# Table of point defects in crystals that contain magnesium with their computed maximum gap near the Fermi level and maximum atomic spin moment

For 7 point defects in crystals that contain magnesium we calculated the maximum gap near the Fermi level and maximum atomic spin moment with r2SCAN in GPAW, and the table collects the results.

| crystal | crystal structure | defect | max. gap near the Fermi level (eV) | max. spin moment of an atom (μB) |
|---|---|---|---|---|
| NaMgBO3 | C2/c | 25% Ge | 2.833 | 0.157 |
| Mg5ZnO6 | Cmmm | Mg vacancy (site 3 of 3), cell of 23 atoms | 4.113 | 0.175 |
| Mg2SeS | R3m | Mg vacancy (next to 1 S and 3 Se), cell of 31 atoms | 2.445 | 0.276 |
| MgZnO2 | Pm | Zn vacancy (site 2 of 3), cell of 23 atoms | 2.106 | 0.336 |
| MgZn3O4 | P3m1 | 16.7% Ag | 0.493 | 0.389 |
| Mg2Zr3O8 | P6_3mc | Mg-on-Zr antisite, cell of 26 atoms | 2.957 | 0.485 |
| KMgF3 | cubic perovskite | 25% Cu | 4.804 | 0.800 |

The maximum atomic spin moment spans from 0.157 μB for NaMgBO3 with 25% Ge up to 0.800 μB for KMgF3 with 25% Cu. The maximum gap near the Fermi level and the maximum atomic spin moment seem unrelated for these crystals, at least in any way the table makes clear.